**Computed mean nearest-neighbour distance and density for crystals that contain chromium**

We ran mBEEF in VASP on 9 crystals that contain chromium. What came out is the mean nearest-neighbour distance and density you see in the table. Everything is calculated except the mean atomic mass. That one you read off the formula.

| crystal | structure | mean atomic mass (u) | mean nearest-neighbour distance (Å) | density (g/cm³) |
|---|---|---|---|---|
| Ta2CrRuN2 | P4mm | 90.50 | 2.096 | 13.3 |
| TaCrN | P4/nmm | 82.32 | 2.100 | 12.6 |
| Ta4Cr3RuN4 | I4mm | 86.41 | 2.101 | 13.0 |
| Ta4CrRu3N4 | I4mm | 94.59 | 2.106 | 13.6 |
| VCrNi8 | P4/m | 57.25 | 2.438 | 9.0 |
| CrCo2Ge | Heusler | 60.62 | 2.452 | 8.9 |
| VCr | CsCl type | 51.47 | 2.488 | 7.2 |
| Cr2Pd3Pt5 | Pm | 139.87 | 2.706 | 16.1 |
| CrPd4 | I4/m | 95.54 | 2.725 | 10.8 |

The density runs from 7.2 g/cm³ for VCr up to 16.1 g/cm³ for Cr2Pd3Pt5. Put the density next to the mean atomic mass. Mostly, when one goes up, so does the other. The trend isn't perfect. Compare Ta2CrRuN2 with CrPd4. Density: 13.3 g/cm³ and 10.8 g/cm³. Mean atomic mass: 90.50 u and 95.54 u. So Ta2CrRuN2 has the higher density, but its mean atomic mass is lower. CrPd4 has heavier atoms than Ta2CrRuN2. Still, CrPd4 is the less dense one. That is because its atoms take up more room: 14.6 Å³ per atom against 11.3 Å³. The volume difference is the whole story here. Now group them. Crystals that contain tantalum: 4 of them, mean density 13.1 g/cm³. All the others: mean density 10.4 g/cm³. We cannot tell from these calculations whether each crystal can actually be made. Some exist only on paper.